**Poisson's ratio, maximum zone-centre phonon frequency without LO shift, volume per atom and density of crystals that contain molybdenum**

Given below are Poisson's ratio, maximum zone-centre phonon frequency without LO shift, volume per atom and density of 11 crystals that contain molybdenum, as calculated with SevenNet-l3i5 using SevenNet 0.13.0.

```
crystal	structure	Poisson's ratio	max. phonon at Γ, no LO shift (cm⁻¹)	volume per atom (Å³)	density (g/cm³)
AlMo3	Fm-3m	0.4266	263.5	15.504	8.430
FeNiMo4B4	C2/m	0.3252	584.9	10.408	8.641
Ca2TiMoO6	Fm-3m	0.4845	814.3	12.425	4.276
HfTiMo2	P2/m	0.4231	240.1	17.367	9.998
VMoN2	P3m1	0.3202	683.2	9.566	7.591
AlRu2Mo	Heusler	0.3843	284.7	14.330	9.417
Hf2TiMoSi4	Pm	0.3170	449.9	15.817	8.046
TiNbMo2	P2/m	0.4227	249.7	16.531	8.354
NiMo	P4/mmm	0.4046	256.5	13.166	9.752
TiMoC	P3m1	0.3217	618.6	12.693	6.795
TiMoN	Imma	0.3280	604.1	12.146	7.192
```

The highest maximum zone-centre phonon frequency without LO shift is found for Ca2TiMoO6 (814.3 cm⁻¹), the lowest for HfTiMo2 (240.1 cm⁻¹). A higher maximum zone-centre phonon frequency without LO shift mostly goes with a lower density here. Against this trend, the density of AlRu2Mo (9.417 g/cm³) is higher than that of TiNbMo2 (8.354 g/cm³), even though the maximum zone-centre phonon frequency without LO shift of AlRu2Mo (284.7 cm⁻¹) is higher than that of TiNbMo2 (249.7 cm⁻¹).